# Calculated density of states near the Fermi level and work function for films with (001) faces

For 8 films with (001) faces the density of states near the Fermi level and work function were computed with LDA, using CP2K 2026.2, and the results are listed below. Before these calculations, the structures had been relaxed with a different method, PBEsol.

| crystal | crystal structure | film | DOS within 0.2 eV of the Fermi level (states/eV per atom) | work function (eV) |
|---|---|---|---|---|
| Ni(001) | fcc | 6.9 Å | 1.79 | 5.08 |
| LaAl4Co(001) | Pmma | 6.9 Å | 0.89 | 3.38 |
| TiAl(001) | C2/m | 13.0 Å | 0.88 | 3.90 |
| ZrNi4As2(001) | P4_2/mnm | 7.4 Å | 0.80 | 4.71 |
| TiSi2(001) | Fddd | 10.6 Å | 0.56 | 3.97 |
| CoNiSi4(001) | C2/m | 6.4 Å | 0.42 | 5.09 |
| ZrN(001) | rock salt | 6.8 Å | 0.32 | 2.65 |
| Cu2AgSn(001) | Cmcm | 8.8 Å | 0.29 | 4.84 |

Ni(001) has the highest density of states near the Fermi level, at 1.79 states/eV per atom, while Cu2AgSn(001) has the lowest, at 0.29 states/eV per atom. The work function does not say much about the density of states near the Fermi level here. The two do not follow any clear pattern.

Ni(001) and CoNiSi4(001) almost match in work function (5.08 eV, 5.09 eV), and still the density of states near the Fermi level separates them clearly (1.79 states/eV per atom, 0.42 states/eV per atom). Splitting the table helps here: the 3 crystals that contain nickel average 1.00 states/eV per atom in density of states near the Fermi level, the others 0.59 states/eV per atom.